### Table of calculated product of resistivity and mean free path and lattice parameter a: crystals of the Cu3Au type

Listed below are 19 crystals of the Cu3Au type together with their product of resistivity and mean free path and lattice parameter a. Each value comes from a calculation with PBE in VASP.

```
crystal  resistivity × mean free path (×10⁻¹⁶ Ω m²)  a (Å)
Sr3Ca                                          20.3   5.90
CaLa3                                          11.7   5.33
ScIn3                                          10.7   4.54
KAg3                                           12.6   4.53
Zr3Hf                                           6.3   4.51
MgZr3                                          18.8   4.48
Zr3Cd                                          17.8   4.46
Zr3Al                                          15.1   4.38
CdAu3                                           9.1   4.20
LuAl3                                          12.4   4.19
AgAu3                                           9.8   4.15
ScGa3                                           8.8   4.12
ScAl3                                          13.3   4.11
MnPt3                                           7.7   3.93
PtIr3                                           3.7   3.90
TaRh3                                           9.9   3.89
RhIr3                                           3.9   3.86
Ir3Ru                                           4.0   3.85
CoRu3                                           4.7   3.73
```

In most cases, a larger product of resistivity and mean free path goes together with a larger lattice parameter a. Compare ScAl3 and Zr3Hf: the product of resistivity and mean free path is larger for ScAl3 (13.3 ×10⁻¹⁶ Ω m² as opposed to 6.3 ×10⁻¹⁶ Ω m²), yet the lattice parameter a of ScAl3 is smaller, at 4.11 Å against 4.51 Å. At the upper end of the product of resistivity and mean free path values is Sr3Ca, with 20.3 ×10⁻¹⁶ Ω m². At the lower end is PtIr3, with 3.7 ×10⁻¹⁶ Ω m².